Crystals that contain sulfur: density and volume per atom

We calculated the density and volume per atom of 20 crystals that contain sulfur. The method was PBE+D3(BJ), and the program was VASP. The mean atomic mass is derived from the formula of each crystal. It is not an output of the calculations.

```
crystal            density (g/cm³)  mean atomic mass (u)  volume per atom (Å³)
PtTeS (P-6m2)                9.542                 118.2                20.578
W4Se7S (P3m1)                9.348                 110.0                19.544
PtW3Se6S2 (P3m1)             9.182                 107.0                19.360
HfWSe2S2 (Pm)                7.886                  97.4                20.509
BiSb2S3 (P3m1)               6.007                  91.4                25.278
ZrWSe3S (P3m1)               7.086                  90.7                21.248
TaSnSe2S2 (C2/m)             6.297                  87.0                22.931
PtS2 (P6_3/mmc)              8.172                  86.4                17.556
Cd2SeS (R3m)                 5.182                  84.0                26.906
Zr2TeSe2S (P3m1)             5.590                  83.3                24.758
HfWS4 (R3m)                  7.127                  81.8                19.049
TiW3Se2S6 (Imm2)             7.240                  79.1                18.152
ReW2MoS8 (Pmm2)              7.272                  75.5                17.247
HfSO (P-4m2)                 6.531                  75.5                19.201
TaMo3Se2S6 (P3m1)            6.218                  68.3                18.229
Sn5Se2S8 (P-3m1)             4.830                  67.2                23.103
TiTa2MoS8 (Pmm2)             5.764                  63.5                18.297
Zr4Se3S5 (Pm)                4.650                  63.5                22.677
ZnS (R3m)                    4.161                  48.7                19.445
SiSeS (Pbam)                 3.013                  46.4                25.553
```

In this table, density and mean atomic mass mostly rise together. A few crystals may depart from this. An example against the trend is ReW2MoS8. Its density of 7.272 g/cm³ exceeds the 6.007 g/cm³ of BiSb2S3. Its mean atomic mass of 75.5 u is nonetheless lower than that of BiSb2S3, which is 91.4 u. BiSb2S3 has heavier atoms than ReW2MoS8 but is still the less dense crystal. This follows entirely from the room its atoms take up. The volume per atom of BiSb2S3 is 25.278 Å³, while that of ReW2MoS8 is 17.247 Å³. The tendency also fails for HfSO compared with Cd2SeS. The density is 6.531 g/cm³ for HfSO and 5.182 g/cm³ for Cd2SeS, so HfSO has the higher density. The mean atomic mass is 75.5 u for HfSO and 84.0 u for Cd2SeS, so that of HfSO is lower. Despite heavier atoms, Cd2SeS is less dense than HfSO. The larger volume per atom of Cd2SeS is the cause. It amounts to 26.906 Å³, against 19.201 Å³ for HfSO, and density is mean atomic mass over volume per atom.